**Computed ionisation energy, electron affinity and minimum direct gap for a set of sheets that contain selenium**

This table gathers calculated values of the ionisation energy, electron affinity and minimum direct gap for 8 sheets that contain selenium. All of them come from optB88-vdW calculations run in SIESTA 5.4.2. The geometries entering the workflow had already been relaxed using PBE+D3(BJ), not the method of the property calculations.

| crystal | form | ionisation energy (eV) | electron affinity (eV) | minimum direct gap (eV) |
|---|---|---|---|---|
| HfSn3Se8 | 3 layers | 6.191 | 5.92 | 0.325 |
| In2SeS | single layer | 6.322 | 4.57 | 1.837 |
| WMoSe4 | 4 layers | 5.130 | 4.20 | 1.297 |
| Sc2Te2Se | single layer | 5.276 | 5.05 | 0.929 |
| Ga2SeS | 2 layers | 5.760 | 3.94 | 1.852 |
| Pt2Se3S | single layer | 4.963 | 4.72 | 0.766 |
| BiSbTeSe2 | 3 layers | 5.463 | 4.93 | 0.537 |
| BiSb3Te4Se2 | 2 layers | 4.905 | 4.41 | 0.539 |

- The two properties tend to move in opposite directions: where the electron affinity is larger, the minimum direct gap is usually smaller.
- The comparison between Sc2Te2Se and BiSb3Te4Se2 departs from this pattern, since Sc2Te2Se has the larger electron affinity, 5.05 eV against 4.41 eV, while its minimum direct gap is larger, 0.929 eV against 0.539 eV.
- For the 3 entries that contain sulfur, the minimum direct gap averages 1.485 eV, compared with 0.725 eV for all other entries.